# Crystals that contain niobium and their calculated minimum optical phonon frequency and Poisson's ratio

The following table summarises the minimum optical phonon frequency and Poisson's ratio of 16 crystals that contain niobium, each calculated with SevenNet-l3i5 as implemented in SevenNet 0.13.0.

```
crystal         structure  min. optical phonon at Γ (cm⁻¹)  Poisson's ratio
Na2NbZnO4           P-6m2                             40.4             0.39
Ba3ZrNb2O9         P4/mmm                             64.6             0.29
Li2NbVO6              R-3                           −237.1             0.26
ZrNbO4             Pmn2_1                             81.5             0.35
TiTa2Nb5C4           P3m1                             37.2             0.33
NbW3Si6Ge2           C2/m                             78.4             0.31
HfNbO4             P2_1/c                             69.8             0.35
TaNb3Ge4Sb2As2       I4mm                             51.1             0.32
Ta2NbV2C5            Immm                             89.8             0.28
Ca2NbAlO6           Fm-3m                           −189.4             0.28
HfTi4NbN6            P3m1                             77.9             0.31
TaNb2CN2             I4mm                             82.2             0.33
Na2TaNbO6              C2                             54.0             0.34
Na2TaNbO6              R3                             71.4             0.30
Zr4NbN5              R-3m                             86.6             0.30
Na8NbGaO8            C2/m                           −116.0             0.35
```

We find no clear connection between the minimum optical phonon frequency and the Poisson's ratio for these crystals. Of all entries, Ta2NbV2C5 shows the highest minimum optical phonon frequency, at 89.8 cm⁻¹, while Li2NbVO6 shows the lowest minimum optical phonon frequency, at −237.1 cm⁻¹.

A negative frequency in this table is to be read as an imaginary one. This indicates that the structure, as given, is not a stable form.